# Density of states near the Fermi level, Fermi velocity and density computed for a set of crystals that contain tungsten

Listed below are 9 crystals that contain tungsten with their density of states near the Fermi level, Fermi velocity and density, all calculated with r2SCAN using VASP.

```
crystal           DOS within 0.2 eV of the Fermi level (states/eV per atom)  mean Fermi velocity (×10⁵ m/s)  density (g/cm³)
WB (Cmcm)                                                             0.373                             7.0            15.58
WN (NiAs type)                                                        0.386                             8.4            16.36
RhW (P4/mmm)                                                          0.441                             7.9            16.36
TiWN2 (R-3m)                                                          0.504                             6.0            10.98
AlFe2W (Heusler)                                                      0.693                             2.0            10.86
TaWSiC (R3m)                                                          0.694                             4.3            12.41
AlWMo (I4mm)                                                          0.740                             3.7            10.94
TiW2 (Fmmm)                                                           0.923                             4.8            14.51
Ti3W (R-3m)                                                           1.703                             2.8             8.27
```

As a tendency, the Fermi velocity increases with the density. The tendency does not hold for AlFe2W and Ti3W. Although AlFe2W has a higher density, 10.86 g/cm³ against 8.27 g/cm³, its Fermi velocity of 2.0 ×10⁵ m/s is lower than the 2.8 ×10⁵ m/s of Ti3W. The mean density is 11.25 g/cm³ for the 3 crystals that contain titanium and 13.75 g/cm³ for the others. Although TiWN2 and AlFe2W are close in density (10.98 g/cm³ against 10.86 g/cm³), their Fermi velocities are 6.0 ×10⁵ m/s and 2.0 ×10⁵ m/s.